Crystals that contain gold compared by bulk modulus, elastic constant C11 and density

Below are 8 crystals that contain gold. For each, bulk modulus, elastic constant C11 and density were computed with optB88-vdW in CP2K 2026.2.

| crystal | structure | bulk modulus (GPa) | C11 (GPa) | density (g/cm³) |
|---|---|---|---|---|
| Ti3AuC | Pm-3m | 175 | 362.6 | 8.0 |
| LiAu2 | CdI2 type | 95 | 160.8 | 13.5 |
| Sc2AgAu | Heusler | 99 | 128.5 | 8.3 |
| AuSi | NiAs type | 100 | 125.5 | 10.0 |
| CaCdAu2 | Heusler | 68 | 81.3 | 10.6 |
| AuBr | P4_2/ncm | 21 | 31.0 | 8.2 |
| AuI | P4_2/ncm | 18 | 30.0 | 8.1 |
| AuCl | P4_2/ncm | 20 | 27.7 | 7.7 |

No crystal in the table exceeds Ti3AuC in elastic constant C11, at 362.6 GPa. None falls below AuCl, at 27.7 GPa. Sort the rows by bulk modulus, and the elastic constant C11 mostly rises along with it. Exceptions exist. Take AuSi: its bulk modulus, 100 GPa, is higher than that of LiAu2, 95 GPa. Yet its elastic constant C11, 125.5 GPa, is lower than that of LiAu2, 160.8 GPa. Down one group of the periodic table: AuCl 27.7 GPa, AuBr 31.0 GPa, AuI 30.0 GPa. The elastic constant C11 does not change in one direction throughout.